Crystals of space group Ima2 that contain nitrogen and their calculated lattice parameter a and lattice parameter b

We calculate the lattice parameter a and lattice parameter b of 6 crystals of space group Ima2 that contain nitrogen with PET-OMat-S, using UPET, and collect the values in the table below.

```
crystal   a (Å)   b (Å)
MgGeN2    5.538  7.5547
BaCeNCl3  6.214  6.8543
MgSiN2    5.320  7.1654
Ta3CN2    5.878  9.0623
GeSnN2    5.702  7.8286
MgSnN2    5.881  8.2645
```

The lattice parameter a ranges from 5.320 Å for MgSiN2 to 6.214 Å for BaCeNCl3. Across the table, the lattice parameter b gives no clear indication of the lattice parameter a. The series MgSiN2 5.320 Å, MgGeN2 5.538 Å, MgSnN2 5.881 Å differs only in one element, taken from successive rows of one group, and the lattice parameter a rises throughout. The mean lattice parameter a is 5.580 Å among the 3 crystals that contain magnesium and 5.931 Å among the others.